The values in this table are calculated band gap, ionisation energy, electron affinity and surface energy relative to the bulk and H2 for 6 films that contain germanium, obtained with LDA as implemented in VASP.

\begin{tabular}{lrrrrrr}
\hline
crystal & crystal structure & film & band gap (eV) & ionisation energy (eV) & electron affinity (eV) & surface energy against bulk and H2 (J/m²) \\
\hline
SiGe2Sn(11-20) & P3m1 & 4.1 Å, H-capped & 2.476 & 5.6 & 3.11 & 0.2 \\
SiGeSn2(11-20) & R3m & 4.2 Å, H-capped & 1.638 & 5.1 & 3.47 & 0.2 \\
SiGe2(100) & Pmn2\_1 & 3.9 Å, H-capped & 2.048 & 5.1 & 3.04 & 0.2 \\
GeSn(10-10) & wurtzite & 3.7 Å, H-capped & 1.275 & 4.9 & 3.67 & 0.3 \\
SiGe(100) & Pmma & 9.9 Å, H-capped & 0.948 & 4.6 & 3.67 & 0.2 \\
Si2Ge3Sn(010) & Imm2 & 6.0 Å, H-capped & 0.901 & 4.4 & 3.47 & 0.2 \\
\hline
\end{tabular}

Across the table, the band gap tends to be smaller in crystals whose electron affinity is larger. GeSn(10-10) and Si2Ge3Sn(010) go against this tendency. The electron affinity of GeSn(10-10) is larger (3.67 eV against 3.47 eV), yet its band gap is larger: 1.275 eV against 0.901 eV.